### Crystals of space group Fmm2 compared by band gap, Young's modulus and bulk modulus

The table below lists 7 crystals of space group Fmm2 with their band gap, Young's modulus and bulk modulus, all of them calculated with PBEsol in Quantum ESPRESSO 7.5.

```
crystal,band gap (eV),Young's modulus (GPa),bulk modulus (GPa)
Mg2Cd2Te3Se,1.33,36,41.13
Cs2SnBr3Cl3,1.59,16,10.92
Mg2Hg2SeS3,0.86,43,55.45
Mg2Hg2Se3S,0.62,40,50.67
Si3Sn,0.00,88,69.24
Si2GeSn,0.00,83,64.61
Si2SnC,0.00,133,99.47
```

Si2SnC comes out with the highest Young's modulus in the table, 133 GPa, while Cs2SnBr3Cl3 has the lowest, 16 GPa. Here the order by Young's modulus and the order by bulk modulus match crystal for crystal. If you split the table, the 3 crystals that contain silicon come to a mean Young's modulus of 101 GPa, and the rest to 34 GPa. These calculations don't tell us whether all of these crystals can actually be made, and some of them exist only on paper.